Defect formation energy, density of states near the Fermi level and maximum shift of a host atom for point defects in crystals that contain aluminium

Calculated values (r2SCAN, the unnamed code) of the defect formation energy, density of states near the Fermi level and maximum shift of a host atom are listed for 8 point defects in crystals that contain aluminium.

```
crystal     crystal structure                                       defect  defect formation energy (eV)  DOS within 0.4 eV of the Fermi level (states/eV per atom)  max. shift of a host atom (Å)
Al8Mo3                   C2/m  Mo vacancy (11-fold site), cell of 32 atoms                           1.4                                                       0.25                          0.188
AlCu                   P4/mmm             H interstitial, cell of 33 atoms                           1.2                                                       0.28                          0.280
TiNbAl6                  Cmmm          Nb-on-Ti antisite, cell of 48 atoms                          −0.2                                                       0.29                          0.015
Al3NiRu                  I4mm          Ru-on-Ni antisite, cell of 25 atoms                          −0.4                                                       0.29                          0.064
Al3Cu                    C2/m                 Cu vacancy, cell of 47 atoms                           0.9                                                       0.33                          0.046
Ti3AlN4                  P3m1    N vacancy (site 3 of 4), cell of 31 atoms                           4.7                                                       0.51                          0.116
TiTaAl2                P4/mmm                 Ta vacancy, cell of 31 atoms                           1.5                                                       0.58                          0.018
Y3Ti3Al2C2               P4mm            Ti interstitial, cell of 31 atoms                           1.1                                                       0.72                          1.092
```

Sorting by defect formation energy gives no clear order in the density of states near the Fermi level. For the 4 crystals that contain titanium, the density of states near the Fermi level averages 0.53 states/eV per atom. For the remaining crystals it averages 0.29 states/eV per atom.

All defects are taken as neutral. The energies refer to exchange of atoms with the pure elements.